**Work function and density of states near the Fermi level of films that contain scandium from calculation**

The following table gives work function and density of states near the Fermi level for 7 films that contain scandium. The values were obtained with revPBE, as implemented in SIESTA 5.4.2. All calculations start from structures relaxed with PBEsol.

```
crystal        crystal structure                     film  work function (eV)  DOS within 0.2 eV of the Fermi level (states/eV per atom)
ScBi(110)              rock salt                   12.6 Å               3.642                                                       0.33
Sc2TaN3(110)                   –  10 Å, Ta at the surface               3.516                                                       0.47
ScTaB2(100)               Pmn2_1                    9.4 Å               3.172                                                       0.54
Sc2TiN3(110)                   –  10 Å, Ti at the surface               3.084                                                       0.39
ScN(110)               rock salt                    4.7 Å               2.687                                                       0.28
Sc2ZrN3(110)                   –  10 Å, Zr at the surface               2.209                                                       0.38
NaScCdHg(110)               P4mm                    4.9 Å               1.998                                                       0.99
```

A plot of the work function against the density of states near the Fermi level would show no clear trend for this set.